The table lists the lattice parameter b and volume per atom of 11 crystals of space group P-1 that contain oxygen, calculated with PBEsol in SIESTA.

| crystal | b (Å) | volume per atom (Å³) |
|---|---|---|
| MgSn3O4 | 6.027 | 17.47 |
| ZnSn3O4 | 5.993 | 17.38 |
| Sr5Sb3O12 | 5.979 | 14.56 |
| Sr5Sb2PO12 | 5.784 | 13.71 |
| WMoO6 | 5.255 | 13.06 |
| Zr2HfTiO8 | 5.717 | 12.05 |
| MgWH2O5 | 5.811 | 11.87 |
| MgMoH2O5 | 5.778 | 11.75 |
| HfSiGeSnO8 | 5.476 | 10.61 |
| HfSiSn2O8 | 4.991 | 10.33 |
| HfSi2SnO8 | 5.282 | 9.98 |

MgSn3O4 has the largest lattice parameter b, 6.027 Å, while HfSiSn2O8 has the smallest, 4.991 Å. In most pairs, the crystal with the larger lattice parameter b also has the larger volume per atom. Compare MgMoH2O5 with WMoO6: the lattice parameter b is 5.778 Å against 5.255 Å, while the volume per atom is 11.75 Å³ against 13.06 Å³, so MgMoH2O5 has the smaller volume per atom despite the larger lattice parameter b.